Here we look at 16 crystals that contain palladium. Their formation energy and volume per atom were calculated with PBEsol, using GPAW, and are given in the table.

| crystal | formation energy (eV/atom) | volume per atom (Å³) |
|---|---|---|
| Pd3Pt3Si2Ge (P-6) | -0.688 | 14.503 |
| Ti3PdSi4 (Pm) | -0.641 | 14.566 |
| NiPd2PtSi4 (Pm) | -0.617 | 14.041 |
| Pd4Si3Ge (Cmc2_1) | -0.585 | 14.925 |
| Pd2SiGe (Pmma) | -0.503 | 14.696 |
| CoPdSiGe (Pmn2_1) | -0.460 | 13.653 |
| TaNb2PdSi4 (Pm) | -0.447 | 15.095 |
| PdRuSi (P-62m) | -0.420 | 13.762 |
| CoPdGe2 (Pmn2_1) | -0.363 | 14.282 |
| CoPdGe (P4/nmm) | -0.350 | 13.286 |
| Pd3Pt5Mo4 (C2) | -0.313 | 14.745 |
| Pd7PtMo4 (C2) | -0.179 | 14.582 |
| ZnHg2Pd (Pmm2) | -0.129 | 17.485 |
| InAuPd (half-Heusler) | -0.118 | 20.416 |
| Co2Ni2PdPt3 (P4mm) | -0.044 | 12.880 |
| PdRuMo2 (P4/mmm) | 0.234 | 14.970 |

The largest volume per atom we found belongs to InAuPd, at 20.416 Å³. The smallest belongs to Co2Ni2PdPt3, at 12.880 Å³. The formation energy and the volume per atom do not seem to be connected in any clear way here.